Surface energy, mean nearest-neighbour distance and work function, computed for films with (0001) faces

This table contains 9 films with (0001) faces with their surface energy, mean nearest-neighbour distance and work function, calculated with LDA in CP2K.

| crystal | crystal structure | film | surface energy (J/m²) | mean nearest-neighbour distance (Å) | work function (eV) |
|---|---|---|---|---|---|
| Y(0001) | hcp | 8.4 Å | 1.19 | 3.387 | 3.6 |
| Sc(0001) | hcp | 20.3 Å | 1.45 | 3.095 | 3.7 |
| Zr(0001) | hcp | 10.2 Å | 1.88 | 3.009 | 4.6 |
| Sb(0001) | R-3m | 18.4 Å | 0.33 | 2.902 | 4.5 |
| Al(0001) | P6_3/mmc | 16.5 Å | 0.97 | 2.790 | 4.2 |
| Te(0001) | P3_121 | 4.0 Å | 0.67 | 2.601 | 4.3 |
| Cu2Sn3(0001) | P6_3/mmc | 18.8 Å | 0.76 | 2.599 | 4.5 |
| Ni3Sn(0001) | P6_3/mmc | 8.4 Å | 1.84 | 2.474 | 5.0 |
| VSi2(0001) | P6_222 | 4.2 Å | 2.46 | 2.414 | 4.7 |

A larger work function mostly goes with a smaller mean nearest-neighbour distance. Zr(0001) and Te(0001) do not follow this tendency. The work function of Zr(0001) is larger (4.6 eV vs. 4.3 eV), yet its mean nearest-neighbour distance is larger than that of Te(0001) (3.009 Å vs. 2.601 Å).